## Results for crystals that contain palladium: minimum direct gaps

I have now computed minimum direct gaps for 11 crystals that contain palladium with HSE06@PBE, running GPAW, and the results are collected in the following table. I did not relax the structures in this step. They come from an earlier relaxation with PBEsol. The mean atomic mass in the table is not a calculated result. It follows directly from the formula of each crystal.

| crystal | minimum direct gap (eV) | mean atomic mass (u) |
|---|---|---|
| Li2PdBr4 (P4/mmm) | 1.978 | 62.8 |
| Rb2PdBr6 (Fm-3m) | 1.424 | 84.1 |
| Ba2PdH6 (Cmce) | 2.251 | 43.0 |
| Rb2PdC2 (P-3m1) | 2.501 | 60.3 |
| Nb2Pd3Se8 (Pbam) | 1.073 | 87.4 |
| CaPdF6 (R-3) | 4.511 | 32.6 |
| Cs4PdPtC4 (P-3m1) | 2.491 | 88.1 |
| MgPdF6 (R-3) | 4.194 | 30.6 |
| Li2PdH4 (I4/mmm) | 3.227 | 17.8 |
| K2PdBr4 (P4/mmm) | 2.615 | 72.0 |
| Rb4PdPtC4 (P-3m1) | 2.274 | 69.1 |

As far as I can see, the minimum direct gap tends to run against the mean atomic mass: where the mean atomic mass is higher, the minimum direct gap is usually smaller. The trend fails for K2PdBr4 and Ba2PdH6. K2PdBr4 leads in mean atomic mass, 72.0 u to 43.0 u, and yet its minimum direct gap of 2.615 eV is larger than the 2.251 eV of Ba2PdH6. The same kind of exception appears for Cs4PdPtC4 and Li2PdBr4. With 88.1 u, the mean atomic mass of Cs4PdPtC4 is higher than the 62.8 u of Li2PdBr4, yet the minimum direct gap of Cs4PdPtC4, 2.491 eV, is larger than that of Li2PdBr4, 1.978 eV.